For 16 crystals that contain gallium, the table reports the minimum direct gaps, computed at the PBE+D3 level in CP2K 2026.2. All calculations start from structures previously relaxed with PBE+D3(BJ). Mean atomic masses are included for reference. They follow from the formula of each crystal.

```
crystal      structure  mean atomic mass (u)  minimum direct gap (eV)
Ga2TeSe           P3m1                  86.5                      0.3
GaIn3Se4          P3m1                  91.3                      0.3
GaInSe2         P6_3mc                  85.6                      0.4
Ga5In3TeSe7         Cm                  85.8                      0.4
Ga3InSe4          P3m1                  80.0                      0.5
Ga3InSe4            Cm                  80.0                      0.5
GaIn2Se2S           Cm                  81.6                      0.6
Ga8Te3Se3S2         Cm                  77.6                      0.6
GaSe          P6_3/mmc                  74.3                      0.8
GaInS2           P-3m1                  62.2                      1.0
Ga2SeS             R3m                  62.6                      1.0
Ga2SeS              Cm                  62.6                      1.1
Al3Ga5Se8         P3m1                  66.3                      1.2
GaAgBr4           C2/m                  82.9                      1.2
GaB5PN5           Amm2                  18.7                      1.3
AlGaO3             R3m                  28.9                      1.9
```

The minimum direct gap and the mean atomic mass broadly move in opposite directions: where the minimum direct gap is larger, the mean atomic mass is usually lower. GaAgBr4 and GaSe run against the tendency: with a minimum direct gap of 1.2 eV against 0.8 eV, GaAgBr4 has the larger minimum direct gap, whereas its mean atomic mass, 82.9 u against 74.3 u, is higher. Averaged over the 12 crystals that contain selenium, the minimum direct gap is 0.6 eV, while the remaining crystals average 1.4 eV.